## Table: volume per atom, maximum zone-centre phonon frequency without LO shift, minimum optical phonon frequency and density for crystals that contain oxygen

Each row of the table is one of 6 crystals that contain oxygen. The volume per atom, maximum zone-centre phonon frequency without LO shift, minimum optical phonon frequency and density are given for each. The calculations used MACE-MPA-0 and were run in MACE.

<table>
<tr><th>crystal</th><th>volume per atom (Å³)</th><th>max. phonon at Γ, no LO shift (cm⁻¹)</th><th>min. optical phonon at Γ (cm⁻¹)</th><th>density (g/cm³)</th></tr>
<tr><td>Nd2TiZnO6 (P4/mmm)</td><td>12.2</td><td>682</td><td>-152.71</td><td>6.8</td></tr>
<tr><td>SiGeN2O (Cc)</td><td>13.2</td><td>927</td><td>155.98</td><td>3.6</td></tr>
<tr><td>CaZrSnPbO6 (F-43m)</td><td>14.2</td><td>791</td><td>-203.62</td><td>6.5</td></tr>
<tr><td>Cs2NbSbO6 (P4/mmm)</td><td>14.6</td><td>586</td><td>-352.43</td><td>6.5</td></tr>
<tr><td>LiYSO (P3m1)</td><td>18.1</td><td>470</td><td>106.46</td><td>3.3</td></tr>
<tr><td>Si3Se2O4 (C2)</td><td>18.2</td><td>1067</td><td>23.01</td><td>3.1</td></tr>
</table>

For Nd2TiZnO6 the density is 6.8 g/cm³. No crystal in the table goes above that. For Si3Se2O4 it is 3.1 g/cm³, and none goes below. Now compare volume per atom and density. Crystals with a larger volume per atom mostly have a lower density. This is a tendency, not a strict rule.

The trend does not hold for every pair. Compare Cs2NbSbO6 with SiGeN2O. The volume per atom of Cs2NbSbO6 is 14.6 Å³, that of SiGeN2O is 13.2 Å³. But the density of Cs2NbSbO6 is higher, at 6.5 g/cm³ against 3.6 g/cm³. The higher density of Cs2NbSbO6 comes from heavier atoms alone. Its mean atomic mass is 57.6 u, against 28.9 u for SiGeN2O. This outweighs its larger volume per atom. Phonon frequencies should be real. Where the table shows a negative value, the frequency is in fact imaginary. That is the sign of a structure that is not stable in this form.